Listed below are the mean nearest-neighbour distance, formation energy and density of 9 crystals of four elements, each of them calculated at the PBE level with GPAW.

```
crystal,mean nearest-neighbour distance (Å),formation energy (eV/atom),density (g/cm³)
RbAgIBr (R3m),3.1429,-0.99,4.6
Cs2GePbBr6 (P4/mmm),3.0892,-1.29,4.3
KLaBrCl3 (R3m),2.9567,-2.23,3.1
TaAlWMo (F-43m),2.7632,0.07,12.5
Ti2SnPbS6 (P4/mmm),2.5729,-0.72,4.7
TiAlCoCu (P4mm),2.5256,-0.35,6.2
LiBe4Ag3P4 (I4mm),2.3505,-0.18,4.7
TaNb4C4N (Amm2),2.2546,-0.42,8.9
HfTaNbC3 (P3m1),2.2536,-0.78,11.6
```

The density and the formation energy broadly move together in this set, so that crystals with a higher density mostly show a higher formation energy as well. The comparison between HfTaNbC3 and LiBe4Ag3P4 does not fit this picture. The density of HfTaNbC3 is 11.6 g/cm³, higher than the 4.7 g/cm³ of LiBe4Ag3P4, but the formation energy of HfTaNbC3 is lower, at −0.78 eV/atom compared with −0.18 eV/atom.

Of all the crystals listed, TaAlWMo shows the highest formation energy (0.07 eV/atom), while the lowest formation energy belongs to KLaBrCl3 (−2.23 eV/atom). The 3 crystals that contain bromine have a mean formation energy of −1.50 eV/atom, while the remaining ones have a mean of −0.40 eV/atom.